# How crystals that contain tellurium compare in bulk modulus, volume per atom and Young's modulus

For 15 crystals that contain tellurium, we calculate the bulk modulus, volume per atom and Young's modulus with SevenNet-l3i5+D3(BJ), running the calculations in SevenNet 0.13.0, and collect the results in the table below. One column, the mean atomic mass, stands apart: the formula determines it, not the calculations.

| crystal | mean atomic mass (u) | bulk modulus (GPa) | volume per atom (Å³) | Young's modulus (GPa) |
|---|---|---|---|---|
| GaCuTeSe (I2_12_12_1) | 84.96 | 63.01 | 24.29 | 57.66 |
| WMo3Te2S6 (Pm) | 76.60 | 62.88 | 19.00 | 54.49 |
| Zn2Cd2TeSe2S (R3m) | 84.15 | 52.08 | 26.15 | 39.45 |
| MoTeSe (P-6m2) | 100.84 | 46.09 | 22.04 | 43.76 |
| AgInTe2 (I-42d) | 119.47 | 38.91 | 33.43 | 26.51 |
| Zn3In2Te6 (P3m1) | 108.31 | 38.74 | 30.79 | 28.76 |
| Bi2Sb2Te3Se3 (Cm) | 128.12 | 37.91 | 30.26 | 40.83 |
| BiSb3Te4S2 (Cm) | 114.88 | 37.51 | 28.90 | 43.71 |
| BiSb3Te4SeS (Cm) | 119.57 | 36.75 | 29.55 | 42.50 |
| Bi4Sb4Te10SeS (P1) | 135.50 | 36.60 | 31.49 | 40.84 |
| Sb2Te2Se (C2/m) | 115.54 | 31.83 | 29.69 | 39.94 |
| Ga3InTe4 (P3m1) | 104.30 | 28.38 | 30.99 | 30.29 |
| Bi4Te2Se3S (Pm) | 136.01 | 27.36 | 29.77 | 34.40 |
| Al4TeSeS2 (P3m1) | 47.33 | 26.36 | 24.79 | 32.16 |
| In6Te5S (Cm) | 113.25 | 24.78 | 30.01 | 28.69 |

Sort the crystals by volume per atom, and their Young's moduli mostly run the other way. The trend does not hold for Bi4Sb4Te10SeS and Al4TeSeS2. The volume per atom of Bi4Sb4Te10SeS (31.49 Å³) exceeds that of Al4TeSeS2 (24.79 Å³), while the Young's modulus of Bi4Sb4Te10SeS (40.84 GPa) is higher than the 32.16 GPa of Al4TeSeS2.

Whether every one of these crystals can be made is a question such calculations leave open. Some exist only on paper.